## A comparison of shear modulus, bulk modulus, transverse speed of sound and longitudinal speed of sound across crystals that contain arsenic

Calculations with GFN1-xTB in tblite provide the shear modulus, bulk modulus, transverse speed of sound and longitudinal speed of sound of the 16 crystals that contain arsenic shown in the table below.

| crystal | structure | shear modulus (GPa) | bulk modulus (GPa) | transverse speed of sound (km/s) | longitudinal speed of sound (km/s) |
|---|---|---|---|---|---|
| Al5AsP3N | Imm2 | 34.55 | 72.24 | 3.6 | 6.617 |
| Al7As2P3N2 | Imm2 | 32.02 | 72.95 | 3.3 | 6.259 |
| Al3As2P | Cm | 31.74 | 68.67 | 3.1 | 5.736 |
| Al2GaAs2P | Cm | 32.53 | 65.30 | 2.9 | 5.335 |
| Al5As4P | R3m | 29.50 | 67.97 | 2.9 | 5.473 |
| Al3Ga5As4P4 | Cm | 32.20 | 58.28 | 2.9 | 5.067 |
| Al8As7P | Pmm2 | 28.74 | 68.33 | 2.8 | 5.366 |
| Al2Ga2SbAsP2 | P-4 | 30.92 | 64.24 | 2.8 | 5.090 |
| GaAl3As4 | Pmm2 | 28.30 | 64.47 | 2.6 | 4.931 |
| Ga3InAs2P2 | Fmm2 | 31.58 | 66.61 | 2.6 | 4.802 |
| Al10GaInAs12 | Amm2 | 25.33 | 66.09 | 2.4 | 4.860 |
| AlGa2As3 | Pm | 26.65 | 57.69 | 2.4 | 4.466 |
| In3AsP2 | Cmc2_1 | 21.09 | 62.84 | 2.1 | 4.297 |
| Al2In3As3P2 | R3m | 19.16 | 62.29 | 2.0 | 4.349 |
| In5As2P3 | Imm2 | 20.55 | 61.32 | 2.0 | 4.212 |
| In7As5P2 | R3m | 16.22 | 56.56 | 1.7 | 3.830 |

Crystals with a higher bulk modulus tend, on the whole, to have a higher longitudinal speed of sound as well. One departure concerns Ga3InAs2P2 and Al2Ga2SbAsP2. With a bulk modulus of 66.61 GPa, Ga3InAs2P2 exceeds Al2Ga2SbAsP2 (64.24 GPa), while its longitudinal speed of sound, at 4.802 km/s, is lower than that of Al2Ga2SbAsP2, at 5.090 km/s. The comparison of In3AsP2 with Al3Ga5As4P4 likewise departs from the trend. Here In3AsP2 exhibits the higher bulk modulus (62.84 GPa versus 58.28 GPa), yet its longitudinal speed of sound of 4.297 km/s is lower than the 5.067 km/s found for Al3Ga5As4P4. Al7As2P3N2 stands at the upper end of the range, with a bulk modulus of 72.95 GPa, and In7As5P2 at the lower end, with 56.56 GPa.

Calculations of this kind do not establish whether all of these crystals can be made, and some of them exist only on paper.